**Calculated formation energy, volume per atom and band gap of crystals that contain cadmium**

This table gives calculated values of formation energy, volume per atom and band gap for 8 crystals that contain cadmium. The calculations were done with PBEsol in Quantum ESPRESSO 7.5. Bear in mind that the mean atomic mass needs no calculation of this kind, since it comes straight from the formula. Keep in mind that PBEsol tends to give band gaps smaller than those measured.

```
crystal         structure  mean atomic mass (u)  formation energy (eV/atom)  volume per atom (Å³)  band gap (eV)
Cd3HgTe4               Cm                   131                      -0.300                34.479            0.2
Cd10Hg2Te10SeS         P1                   121                      -0.346                33.032            0.2
Mg2CdBi2            P-3m1                   116                      -0.079                28.235            0.0
ZnCdSe2               R3m                    84                      -0.586                25.191            0.6
Cd3P2            P4_2/nmc                    80                      -0.023                23.243            0.0
Zn2Cd3TeS4          I-4m2                    72                      -0.600                24.033            0.3
CdTiO3                R32                    42                      -2.267                11.757            1.9
Li3Cd               Fm-3m                    33                      -0.172                17.745            0.0
```

There is a tendency here: the larger the volume per atom, the higher the mean atomic mass. It does not hold for every pair. Compare Zn2Cd3TeS4 with Cd3P2. Although Zn2Cd3TeS4 has the larger volume per atom of the two (24.033 Å³ and 23.243 Å³), its mean atomic mass of 72 u is lower than the 80 u of Cd3P2. Of the crystals in the table, Cd3HgTe4 has the largest volume per atom, at 34.479 Å³, and CdTiO3 has the smallest, at 11.757 Å³.